Layer spacing, minimum direct gap and electron affinity for sheets that contain tungsten

For a first look at sheets that contain tungsten, the table shows the layer spacing, minimum direct gap and electron affinity of 6 of them, as calculated with r2SCAN+rVV10 in the unnamed plane-wave code.

```
crystal	form	layer spacing (Å)	minimum direct gap (eV)	electron affinity (eV)
Ag2WSe4	2 layers	5.220	1.5	4.14
ZnWO4	3 layers	6.211	4.0	4.30
WMoSe4	2 layers	6.576	1.5	3.95
WS2	parallel, S over S	6.852	2.0	3.98
WTe2	3 layers	7.115	1.1	3.72
WMoTe4	3 layers	7.267	1.1	3.83
```

The layer spacing runs from 5.220 Å for Ag2WSe4 up to 7.267 Å for WMoTe4. As a general tendency, the electron affinity is smaller where the layer spacing is larger. ZnWO4 and Ag2WSe4 go against this. With 6.211 Å, ZnWO4 has the larger layer spacing (for Ag2WSe4 it is 5.220 Å), but the electron affinity of ZnWO4, 4.30 eV, is larger than that of Ag2WSe4, 4.14 eV.